# Calculated Young's modulus, longitudinal speed of sound and density for crystals of four elements

This table holds calculated values of the Young's modulus, longitudinal speed of sound and density for 12 crystals of four elements. The calculations were done in UPET 0.3.1 at the PET-OMat-S level. The mean atomic mass is not a calculated result. It follows directly from the chemical formula.

```
crystal               Young's modulus (GPa)  longitudinal speed of sound (km/s)  density (g/cm³)  mean atomic mass (u)
Si8Ge2SnC (Cm)                        127.6                               6.599             3.46                    42
ZrCu2PbS4 (Pm)                         77.9                               4.213             5.65                    69
ZnAl2SnN4 (Pm)                        222.7                               7.407             4.99                    37
Hg4TeSeS2 (P3m1)                       36.7                               2.849             7.34                   134
ZnSiSbAs (Pc)                          82.7                               4.560             4.80                    73
NiCu3Pt2Ir3 (P31m)                    245.2                               4.601            16.43                   135
LaYAl2Si2 (Imm2)                      122.1                               5.807             4.31                    56
Nb3CoNi4Si4 (Pm)                      222.9                               6.529             7.25                    57
Zr2Ti2VN5 (Immm)                      329.8                               8.155             6.24                    40
CdSnSeO2 (P4/mmm)                     106.1                               4.678             6.21                    68
Mg3Zn3Se4S2 (Pmn2_1)                   57.4                               4.680             3.74                    54
Ga2InSbAs2 (Imm2)                      70.8                               4.064             5.26                    88
```

For the Young's modulus, the two extremes are Zr2Ti2VN5, at 329.8 GPa, and Hg4TeSeS2, at 36.7 GPa. Crystals with a higher longitudinal speed of sound mostly have a higher Young's modulus as well, although this is a tendency rather than a strict rule.

Compare Si8Ge2SnC with NiCu3Pt2Ir3. Although the longitudinal speed of sound of Si8Ge2SnC (6.599 km/s) is higher than that of NiCu3Pt2Ir3 (4.601 km/s), the Young's modulus of Si8Ge2SnC (127.6 GPa) is lower than that of NiCu3Pt2Ir3 (245.2 GPa). A similar case involves Mg3Zn3Se4S2 and ZnSiSbAs. Comparing the two, Mg3Zn3Se4S2 has the higher longitudinal speed of sound at 4.680 km/s, whereas ZnSiSbAs has 4.560 km/s. Even so, the Young's modulus of Mg3Zn3Se4S2 is lower than that of ZnSiSbAs, 57.4 GPa against 82.7 GPa. Although NiCu3Pt2Ir3 and Mg3Zn3Se4S2 share nearly the same longitudinal speed of sound, 4.601 km/s and 4.680 km/s, they differ clearly in Young's modulus, which is 245.2 GPa for NiCu3Pt2Ir3 and 57.4 GPa for Mg3Zn3Se4S2.